# Band gaps across a set of crystals of space group P2/m

Using FLEUR with LDA, the band gaps were calculated for 11 crystals of space group P2/m. The table below shows what came out. The crystal structures used here were relaxed beforehand with a different method, PBE+D3(BJ). The mean atomic mass is given for reference. It follows from the formula and is not something the calculations produce.

<table>
<tr><th>crystal</th><th>mean atomic mass (u)</th><th>band gap (eV)</th></tr>
<tr><td>HfTaTe4</td><td>145.0</td><td>0.000</td></tr>
<tr><td>HfTaSe4</td><td>112.6</td><td>0.000</td></tr>
<tr><td>TiSnSe2S2</td><td>64.8</td><td>0.000</td></tr>
<tr><td>BiSbTe3</td><td>142.7</td><td>0.000</td></tr>
<tr><td>ZrHf2TiS8</td><td>62.7</td><td>0.196</td></tr>
<tr><td>InAgI4</td><td>121.7</td><td>0.404</td></tr>
<tr><td>InCuCl4</td><td>53.4</td><td>0.411</td></tr>
<tr><td>ZrHfS4</td><td>66.3</td><td>0.562</td></tr>
<tr><td>GaCuCl4</td><td>45.8</td><td>0.619</td></tr>
<tr><td>AlCuCl4</td><td>38.7</td><td>1.643</td></tr>
<tr><td>CaMgCl4</td><td>34.4</td><td>4.609</td></tr>
</table>

As a rule, crystals with a higher mean atomic mass have a smaller band gap, though the rule does not hold in every case. We can see an exception when we compare InAgI4 with TiSnSe2S2. InAgI4 has the higher mean atomic mass (121.7 u against 64.8 u), and yet its band gap of 0.404 eV is larger than the 0.000 eV of TiSnSe2S2.